Below are the calculated band gap and electron affinity of 12 films that contain sulfur. The calculations used HSE06@PBE as implemented in GPAW. The calculations start from structures that had previously been relaxed with PBE.

| crystal | crystal structure | film | band gap (eV) | electron affinity (eV) |
|---|---|---|---|---|
| Ba2SO(11-20) | P3m1 | 6.9 Å | 2.998 | 1.555 |
| CaBe2CS(11-20) | P3m1 | 5.1 Å | 2.051 | 1.766 |
| Na2S(110) | antifluorite | 11.6 Å | 3.078 | 2.197 |
| Ba3ZnP2S(110) | P4/mmm | 9.9 Å | 1.157 | 2.646 |
| Mg6Te2SeS3(10-10) | P31m | 19.2 Å | 3.143 | 3.254 |
| ZnBe3TeSe2S(010) | Cm | 3.8 Å | 2.630 | 3.453 |
| MgHg2SeS2(11-20) | P3m1 | 4.3 Å | 3.114 | 3.502 |
| MgCdSeS(11-20) | P3m1 | 8.4 Å | 2.942 | 3.718 |
| Pb5SeS4(100) | C2/m | 18.5 Å | 1.227 | 3.768 |
| GaInS3(010) | Cm | 5.8 Å | 2.968 | 4.061 |
| Cd2HgSeS2(11-20) | P3m1 | 8.5 Å | 1.963 | 4.425 |
| In2S3(0001) | R-3c | 8.9 Å | 2.648 | 4.835 |

The electron affinity and the band gap vary largely independently of one another across the table.